Table of band gap on the k-point mesh and formation energy for crystals that contain thallium

Using VASP 6.6.1 with PBE+U, we calculated the band gap on the k-point mesh and formation energy of 10 crystals that contain thallium. Here are the numbers. Gaps under 0.1 eV are given as zero. Keep in mind that these calculations say nothing about whether each crystal can actually be made. Some are known only on paper.

| crystal | structure | gap on the k-point mesh (eV) | formation energy (eV/atom) |
|---|---|---|---|
| Eu2InTl2 | Pbam | 0.00 | -0.33 |
| TlFe3O4 | I4/m | 0.85 | -1.27 |
| CaTlNiO4 | P2_12_12_1 | 0.84 | -1.60 |
| Ba2Tl2NiO6 | Aea2 | 0.00 | -1.80 |
| SrMnTlO3 | Cmce | 0.00 | -2.00 |
| Tl3NiF6 | Fm-3m | 0.00 | -2.09 |
| ScV2Tl3O8 | P-3m1 | 2.22 | -2.16 |
| Tb2V2Tl2O7 | P-3m1 | 0.97 | -2.35 |
| Na3TlNi4F12 | Amm2 | 3.95 | -2.50 |
| KCrTl2F6 | Fm-3m | 3.75 | -2.69 |

For the formation energy, the range runs from -2.69 eV/atom for KCrTl2F6 up to -0.33 eV/atom for Eu2InTl2. As a rule of thumb for this table, the larger the band gap on the k-point mesh, the lower the formation energy, although the trend is not strict.

For TlFe3O4 against Tl3NiF6 it works the other way: the larger band gap on the k-point mesh belongs to TlFe3O4 (0.85 eV against 0.00 eV), but the formation energy of TlFe3O4 is higher (-1.27 eV/atom against -2.09 eV/atom). The same happens with CaTlNiO4 and SrMnTlO3. The band gap on the k-point mesh of CaTlNiO4, at 0.84 eV, is larger than the 0.00 eV of SrMnTlO3, but the formation energy of CaTlNiO4 is higher, at -1.60 eV/atom against -2.00 eV/atom. If we take only the 3 crystals that contain fluorine, the mean formation energy is -2.43 eV/atom. For the rest it is -1.64 eV/atom.